# Computed minimum direct gap and ionisation energy for films that contain indium

For 14 films that contain indium, the table lists the minimum direct gap and ionisation energy as computed with PBEsol. I ran all calculations in Quantum ESPRESSO.

| crystal | crystal structure | film | minimum direct gap (eV) | ionisation energy (eV) |
|---|---|---|---|---|
| Sc2AlIn3N6(010) | – | 10 Å, N at the surface | 0.41 | 4.0 |
| Sc3AlIn2N6(100) | C2/m | 9.5 Å | 0.49 | 4.1 |
| In2SbAs(010) | Cm | 13.4 Å | 0.52 | 4.7 |
| In6SbAs5(010) | Cm | 6.5 Å | 0.54 | 4.7 |
| InSb(110) | – | 9 Å, Sb at the surface | 0.80 | 4.6 |
| Sc2AlIn2N5(010) | Imm2 | 4.5 Å | 1.02 | 4.3 |
| AlInAs2(11-20) | R3m | 10.4 Å | 1.14 | 5.1 |
| AlGa2InSb4(11-20) | P3m1 | 8.8 Å | 1.19 | 4.9 |
| Ga4InSb5(11-20) | R3m | 4.4 Å | 1.24 | 4.8 |
| Al2Ga2InAs5(11-20) | R3m | 8.1 Å | 1.35 | 5.1 |
| Al2GaInN4(010) | Cm | 6.4 Å | 1.61 | 5.7 |
| Al2In2AsN3(010) | Cm | 3.5 Å | 1.87 | 5.4 |
| Al2GaInP4(010) | Cm | 3.9 Å | 2.15 | 5.8 |
| LiInS2(11-20) | – | 8 Å, S at the surface | 2.50 | 6.4 |

I observe a tendency for the ionisation energy to increase along with the minimum direct gap, with some exceptions. Compare Sc2AlIn2N5(010) and In2SbAs(010). The minimum direct gap of Sc2AlIn2N5(010) is larger (1.02 eV against 0.52 eV), but its ionisation energy is lower (4.3 eV against 4.7 eV), contrary to the tendency. LiInS2(11-20) shows the largest minimum direct gap in the table, 2.50 eV, while Sc2AlIn3N6(010) shows the smallest, 0.41 eV. Among the crystals, 3 contain scandium. Their mean minimum direct gap is 0.64 eV, compared with 1.36 eV for the others.